### The maximum gap near the Fermi level and maximum atomic spin moment of point defects in crystals that contain nitrogen

For 11 point defects in crystals that contain nitrogen, the following table gives the maximum gap near the Fermi level and maximum atomic spin moment. All values were calculated with HSE06, using the unnamed plane-wave code. The calculations use structures that had previously been relaxed with r2SCAN.

```
crystal     crystal structure                                      defect  max. gap near the Fermi level (eV)  max. spin moment of an atom (μB)
Li3N                   P6/mmm                   C-doped, cell of 32 atoms                               0.736                             0.462
Si5GeN8                    Pm                   C-doped, cell of 42 atoms                               3.041                             0.402
Mg3BN3                 P4/mmm  Mg vacancy (5-fold site), cell of 55 atoms                               1.369                             0.366
AlGa2In3N6                 Cm                  Hg-doped, cell of 36 atoms                               0.554                             0.325
ScGa5N6                    R3            N interstitial, cell of 25 atoms                               1.726                             0.317
Ba2ZnAsN               P2_1/m            N interstitial, cell of 31 atoms                               1.163                             0.218
Al2GaN3                  P3m1                  Mg-doped, cell of 48 atoms                               3.976                             0.204
LiGe2N3                Cmc2_1   N vacancy (3-fold site), cell of 35 atoms                               1.357                             0.116
Ga4P3N                  P-4m2            P interstitial, cell of 33 atoms                               1.003                             0.102
AlBN2                  Pmc2_1                  Si-doped, cell of 64 atoms                               2.761                             0.074
Al5In3N8                   Pm   N vacancy (site 3 of 8), cell of 31 atoms                               1.516                             0.036
```

The largest maximum gap near the Fermi level in the table belongs to Mg-doped Al2GaN3, at 3.976 eV, and the smallest to Hg-doped AlGa2In3N6, at 0.554 eV. In this table, maximum gap near the Fermi level and maximum atomic spin moment show no clear relation to each other. Although the Mg vacancy in Mg3BN3 and the N vacancy in LiGe2N3 are almost alike in maximum gap near the Fermi level (1.369 eV against 1.357 eV), they are clearly apart in maximum atomic spin moment, with 0.366 μB and 0.116 μB.